The table below lists maximum zone-centre phonon frequency without LO shift, refractive index and band gap for 14 crystals that contain oxygen. These are calculated values, obtained with LDA using Quantum ESPRESSO.

| crystal | structure | max. phonon at Γ, no LO shift (cm⁻¹) | long-wavelength refractive index | band gap (eV) |
|---|---|---|---|---|
| TiO2 | P4_2/mnm | 822 | 2.8 | 1.9 |
| CsTaO3 | cubic perovskite | 430 | 2.5 | 1.8 |
| SrTiO3 | cubic perovskite | 560 | 2.5 | 1.9 |
| AlAgO2 | R-3m | 622 | 2.4 | 1.0 |
| HfTiO4 | I-4m2 | 703 | 2.3 | 2.3 |
| ZrO2 | P2_1/c | 753 | 2.3 | 3.6 |
| HfO2 | rutile | 811 | 2.2 | 3.9 |
| HfO2 | P4_2/mnm | 819 | 2.2 | 4.0 |
| Mg5ZnO6 | P-3m1 | 692 | 1.9 | 3.7 |
| Mg2SiGeO6 | R3 | 747 | 1.8 | 5.0 |
| Li3ClO | Pm-3m | 601 | 1.8 | 4.7 |
| MgSiO3 | R-3 | 786 | 1.8 | 6.4 |
| Na3ClO | Pm-3m | 447 | 1.7 | 2.2 |
| SiO2 | P3_121 | 1135 | 1.6 | 5.8 |

In most cases, a crystal whose band gap is larger has a refractive index that is lower. The trend does not hold everywhere. HfO2 (P4_2/mnm) has a larger band gap than Na3ClO (4.0 eV vs. 2.2 eV), and still its refractive index (2.2) is higher than that of Na3ClO (1.7). At the top end of the refractive index column sits TiO2 with 2.8. At the bottom end sits SiO2 with 1.6. The 3 crystals that contain titanium have a mean refractive index of 2.5, while the rest average 2.0.